## Results for point defects in crystals that contain nitrogen: density of states near the Fermi level and defect formation energy

We calculated the density of states near the Fermi level and defect formation energy of 7 point defects in crystals that contain nitrogen with r2SCAN as implemented in GPAW, and the values are collected in the table.

| crystal | crystal structure | defect | DOS within 0.4 eV of the Fermi level (states/eV per atom) | defect formation energy (eV) |
|---|---|---|---|---|
| TaNbN2 | Cm | Nb vacancy (site 1 of 2), cell of 23 atoms | 0.188 | 3.52 |
| ZrTiCN | P4/mmm | Ti vacancy, cell of 31 atoms | 0.222 | 4.18 |
| ZrHf2CN2 | P-3m1 | N vacancy, cell of 23 atoms | 0.264 | 3.53 |
| Hf2CN | P-3m1 | C-on-N antisite, cell of 36 atoms | 0.270 | 2.07 |
| Zr2HfCN2 | P3m1 | Hf-on-Zr antisite (next to 3 C and 3 N), cell of 24 atoms | 0.286 | -0.01 |
| TaNb3N4 | P-6m2 | N vacancy (next to 6 Nb), cell of 31 atoms | 0.307 | 3.35 |
| Ti2N | P4_2/mnm | H interstitial, cell of 25 atoms | 0.446 | -0.48 |

When the crystals were compared pairwise, the one with the higher density of states near the Fermi level usually had the lower defect formation energy. An exception was the Ti vacancy in ZrTiCN, whose density of states near the Fermi level of 0.222 states/eV per atom exceeded the 0.188 states/eV per atom of the Nb vacancy in TaNbN2, while its defect formation energy of 4.18 eV was higher than the 3.52 eV of the Nb vacancy in TaNbN2. Among these crystals, the density of states near the Fermi level reached its maximum of 0.446 states/eV per atom for the H interstitial in Ti2N and its minimum of 0.188 states/eV per atom for the Nb vacancy in TaNbN2.